## Table of minimum direct gap, electron affinity and ionisation energy for films that contain selenium

The table lists the minimum direct gap, electron affinity and ionisation energy of 6 films that contain selenium, calculated with PBEsol+D3(BJ) in SIESTA 5.4.2.

```
crystal           crystal structure                    film  minimum direct gap (eV)  electron affinity (eV)  ionisation energy (eV)
Zn3SeS2(010)                   Imm2                  11.6 Å                     2.22                   3.638                    5.86
ZnSe(110)               zinc blende                  12.0 Å                     1.93                   3.919                    5.85
La3Ga3Se2O7(100)                  –  8 Å, Se at the surface                     0.94                   4.874                    5.82
ZnCdSe2(11-20)                  R3m                   4.1 Å                     2.36                   3.401                    5.76
Cd2TeSe(100)                 Pmn2_1                   6.7 Å                     1.93                   3.702                    5.64
Li2Se(111)             antifluorite                  13.7 Å                     3.52                   1.048                    4.38
```

In general, the minimum direct gap is smaller where the electron affinity is larger. The largest minimum direct gap in the table is found for Li2Se(111), with 3.52 eV. The smallest minimum direct gap is that of La3Ga3Se2O7(100), with 0.94 eV.